# Computed minimum direct gaps for crystals that contain cadmium

The table below collects the minimum direct gaps for 11 crystals that contain cadmium, computed with HISS in the unnamed code. For the structures, we used ones already relaxed with r2SCAN, a separate method from the one used here. Unlike the other columns, the mean atomic mass follows from the formula alone.

```
crystal,mean atomic mass (u),minimum direct gap (eV)
MgCdPb2P4 (I-4),84,0.93
CdCu2SnSe4 (I-42m),84,1.01
Zn2CdHgSe4 (R3m),95,1.36
Zn2CdHgTe4 (R3m),119,1.38
MgCdSn2P4 (I-4),62,2.06
ZnCdSe2 (P3m1),84,2.07
Zn2CdHgS4 (R3m),72,2.08
CdSiP2 (I-42d),51,2.27
MgCdSi2P4 (I-4),40,2.39
GaIn3Cd2O8 (R-3m),55,3.53
CdCN2 (R-3m),38,4.34
```

As a rough rule in this table, a larger minimum direct gap goes along with a lower mean atomic mass, with some exceptions. Take Zn2CdHgTe4 and MgCdPb2P4, though. The minimum direct gap of Zn2CdHgTe4 is larger, 1.38 eV to 0.93 eV, but its mean atomic mass, at 119 u, is higher than the 84 u of MgCdPb2P4. Split the table into the 3 crystals that contain selenium and the others, and the mean minimum direct gap is 1.48 eV for the first group and 2.37 eV for the second. Nothing in the table has a minimum direct gap above that of CdCN2, 4.34 eV, or below that of MgCdPb2P4, 0.93 eV.